Table of band gaps for crystals that contain zinc

We calculated the band gaps of 9 crystals that contain zinc. The method was PBEsol, and the program was VASP. The results are in the table. The crystal structures had been relaxed with r2SCAN before these calculations. The mean atomic mass came from the formula alone, not from the calculations.

| crystal | structure | band gap (eV) | mean atomic mass (u) |
|---|---|---|---|
| Mg3Zn2Cd3Te8 | Pm | 1.05 | 97.61 |
| Zn3Ag3Ge2 | Pmm2 | 0.00 | 83.13 |
| Zn3Ga2Ag3 | Pmm2 | 0.00 | 82.40 |
| Zn3Ag3Si2 | Pmm2 | 0.00 | 71.99 |
| Mg3Zn2Cd3S8 | Pm | 1.79 | 49.84 |
| InGaZnO4 | R3m | 1.18 | 44.85 |
| Mg4ZnCd2O7 | Cm | 1.17 | 35.67 |
| ZnF2 | rutile | 3.34 | 34.46 |
| Ti2ZnGeO6 | R3 | 1.41 | 32.97 |

Among the crystals that contain silver, 3 in all, the band gap averaged 0.00 eV. The remaining crystals averaged 1.66 eV. We saw a tendency in the table. Where the mean atomic mass was higher, the band gap was mostly smaller. Compare Mg3Zn2Cd3Te8 with Zn3Ga2Ag3. The mean atomic mass of Mg3Zn2Cd3Te8 was 97.61 u, that of Zn3Ga2Ag3 was 82.40 u. The band gap came to 1.05 eV and 0.00 eV. So the band gap of Mg3Zn2Cd3Te8 was larger, against the tendency. The same happened with Mg3Zn2Cd3S8 and Mg4ZnCd2O7. Mg3Zn2Cd3S8 had a higher mean atomic mass (49.84 u for Mg3Zn2Cd3S8, 35.67 u for Mg4ZnCd2O7). But its band gap was larger, at 1.79 eV compared with 1.17 eV.

The band gaps here came from PBEsol. Such gaps are usually smaller than measured ones.